### Computed minimum direct gap, minimum optical phonon frequency, density and maximum zone-centre phonon frequency without LO shift of crystals of space group Cm that contain tellurium

PBEsol calculations in the unnamed plane-wave code supplied the minimum direct gap, minimum optical phonon frequency, density and maximum zone-centre phonon frequency without LO shift of the 15 crystals of space group Cm that contain tellurium in the following table.

<table>
<tr><th>crystal</th><th>minimum direct gap (eV)</th><th>min. optical phonon at Γ (cm⁻¹)</th><th>density (g/cm³)</th><th>max. phonon at Γ, no LO shift (cm⁻¹)</th></tr>
<tr><td>In4Te5O</td><td>0.520</td><td>15.2</td><td>5.47</td><td>638.4</td></tr>
<tr><td>Cu2HgSiTeSeS2</td><td>0.343</td><td>26.0</td><td>6.02</td><td>444.9</td></tr>
<tr><td>CdCu2SiTe3Se</td><td>0.293</td><td>42.0</td><td>5.86</td><td>364.1</td></tr>
<tr><td>Mg4Te3S</td><td>1.824</td><td>37.7</td><td>3.51</td><td>307.6</td></tr>
<tr><td>MgZn2Te2Se</td><td>0.925</td><td>32.6</td><td>4.92</td><td>298.6</td></tr>
<tr><td>Zn2CdTe2S</td><td>0.679</td><td>42.4</td><td>5.54</td><td>294.6</td></tr>
<tr><td>MgZn2Te3</td><td>1.274</td><td>36.7</td><td>5.02</td><td>285.5</td></tr>
<tr><td>Mg2PbTe2Se</td><td>1.475</td><td>15.8</td><td>4.89</td><td>282.1</td></tr>
<tr><td>Mg2Cd3Te3Se2</td><td>1.072</td><td>33.2</td><td>4.98</td><td>272.1</td></tr>
<tr><td>Ge6Te2Se3S</td><td>0.293</td><td>41.2</td><td>5.78</td><td>236.8</td></tr>
<tr><td>Ge3TeSeS</td><td>0.332</td><td>59.6</td><td>5.62</td><td>229.8</td></tr>
<tr><td>Sc2Ge2Te4Se</td><td>0.896</td><td>41.1</td><td>5.65</td><td>229.0</td></tr>
<tr><td>Zn2CdTe2Se</td><td>0.701</td><td>42.1</td><td>5.75</td><td>208.4</td></tr>
<tr><td>Cd2PbTe2Se</td><td>0.908</td><td>12.9</td><td>6.20</td><td>175.7</td></tr>
<tr><td>GeSnTe2</td><td>0.240</td><td>36.0</td><td>6.51</td><td>147.0</td></tr>
</table>

- Of the crystals in the table, Mg4Te3S has the largest minimum direct gap, at 1.824 eV, and GeSnTe2 the smallest, at 0.240 eV.
- The minimum direct gap and the density broadly run against each other: crystals whose minimum direct gap is larger mostly have a lower density.
- Cd2PbTe2Se and Ge3TeSeS do not fit the pattern. With 0.908 eV, Cd2PbTe2Se has a larger minimum direct gap than Ge3TeSeS with 0.332 eV, yet the density of Cd2PbTe2Se (6.20 g/cm³) is higher than that of Ge3TeSeS (5.62 g/cm³).
- MgZn2Te2Se and Cd2PbTe2Se have almost the same minimum direct gap (0.925 eV and 0.908 eV) but a clearly different density (4.92 g/cm³ and 6.20 g/cm³).
- A mean minimum direct gap of 1.314 eV is found for the 5 crystals that contain magnesium, and of 0.520 eV for the rest.